### Table: mean nearest-neighbour distance and minimum direct gap, crystals that contain zinc

Calculated mean nearest-neighbour distance and minimum direct gap for 14 crystals that contain zinc (PBEsol+U, VASP). The mean atomic mass is not a calculated result but follows from the formula.

```
crystal       structure  mean nearest-neighbour distance (Å)  mean atomic mass (u)  minimum direct gap (eV)
Zn5HgS6            P3m1                               2.2978                  60.0                     1.12
Zn5CdS6            P3m1                               2.2971                  52.6                     1.83
HgZnTe2           P-4m2                               2.6791                 130.3                     0.18
ZnPtF6              R-3                               1.9503                  46.8                     2.11
ZnSiAs2           I-42d                               2.3820                  60.8                     1.05
MgZnIr4O8         F-43m                               2.0227                  70.5                     0.81
HfZnCu2S4         I-42m                               2.2997                  62.4                     1.58
TiZnSb2S6            R3                               2.4074                  54.9                     0.74
ZnO            wurtzite                               1.9341                  40.7                     1.47
SrZnCdAs2          P3m1                               2.7233                  83.1                     0.21
ZnSiO3              R-3                               1.8023                  28.3                     5.10
ZnAg2SiSe2S2         C2                               2.2891                  66.4                     0.91
ZnAl2Se4          I-42m                               2.4156                  62.2                     2.07
Zn4CdSe4S          Imm2                               2.4042                  72.2                     1.45
```

On the whole, crystals with a higher mean atomic mass have a smaller minimum direct gap, though not without exception. The trend fails for Zn4CdSe4S and TiZnSb2S6. Although the mean atomic mass of Zn4CdSe4S is higher (72.2 u, against 54.9 u), its minimum direct gap is larger, at 1.45 eV against 0.74 eV. HfZnCu2S4 and Zn5HgS6 likewise break the pattern. Although the mean atomic mass of HfZnCu2S4 is higher (62.4 u against 60.0 u), its minimum direct gap is larger (1.58 eV against 1.12 eV).